Crystals of space group P-6m2 compared by volume per atom, formation energy and density

For this exercise we calculated the volume per atom, formation energy and density of 9 crystals of space group P-6m2 with PET-MAD-S 1.6, using UPET, and collected the results in the table. Unlike the other values, the mean atomic mass needs no calculation beyond the formula.

```
crystal     mean atomic mass (u)  volume per atom (Å³)  formation energy (eV/atom)  density (g/cm³)
Al2AsP                      40.0                17.096                     -0.3572              3.9
InCu3PdBi                  103.5                17.044                      0.0825             10.1
HfTi7S8                     48.1                15.229                     -1.6784              5.2
ZrHf3Nb4N8                  69.4                11.125                     -1.6524             10.4
RbSr2AsI2                   98.2                39.381                     -1.6891              4.1
TiNbSi2                     49.2                15.472                     -0.3772              5.3
Na6TeC                      34.7                24.995                      0.0927              2.3
Rb4PF                       65.3                33.312                     -0.9623              3.3
Sc2TaAsN4                   50.2                11.111                     -1.1566              7.5
```

- Compare the volume per atom with the density: where the first is larger, the second is usually lower.
- A counterexample is found in InCu3PdBi and HfTi7S8: 17.044 Å³ against 15.229 Å³ in volume per atom, so InCu3PdBi has the larger volume per atom, but 10.1 g/cm³ against 5.2 g/cm³ in density, so its density is higher.
- Although the atoms of InCu3PdBi take up more room than those of HfTi7S8, InCu3PdBi is denser. This is entirely due to the mean atomic mass, which is 103.5 u for InCu3PdBi and 48.1 u for HfTi7S8. Density is mean atomic mass over volume per atom, so the heavier atoms more than make up for the extra volume.
- The density ranges from 2.3 g/cm³ for Na6TeC to 10.4 g/cm³ for ZrHf3Nb4N8.